## Calculated mean nearest-neighbour distance and formation energy of crystals that contain niobium

The table lists the mean nearest-neighbour distance and formation energy of 6 crystals that contain niobium, all calculated with LDA in SIESTA.

<table>
<tr><th>crystal</th><th>mean nearest-neighbour distance (Å)</th><th>formation energy (eV/atom)</th></tr>
<tr><td>NbSbSe4 (P-6m2)</td><td>2.7062</td><td>-0.3892</td></tr>
<tr><td>Ta2Nb3C2N3 (Amm2)</td><td>2.2076</td><td>-1.2101</td></tr>
<tr><td>KNb2BiO6 (I-42m)</td><td>2.1304</td><td>-2.5806</td></tr>
<tr><td>HfNbO4 (P-4m2)</td><td>2.0547</td><td>-3.3961</td></tr>
<tr><td>TaNbO4 (Cm)</td><td>2.0173</td><td>-2.7236</td></tr>
<tr><td>TaNbO4 (Cmmm)</td><td>1.9982</td><td>-3.1097</td></tr>
</table>

At -0.3892 eV/atom, the formation energy of NbSbSe4 is the highest in the set. That of HfNbO4, -3.3961 eV/atom, is the lowest. The mean nearest-neighbour distance and the formation energy tend to rise together: crystals with a larger mean nearest-neighbour distance mostly show a higher formation energy. The tendency does not hold for HfNbO4 and TaNbO4 (Cm). Of the two, HfNbO4 has the larger mean nearest-neighbour distance (2.0547 Å against 2.0173 Å), while its formation energy is lower: -3.3961 eV/atom against -2.7236 eV/atom.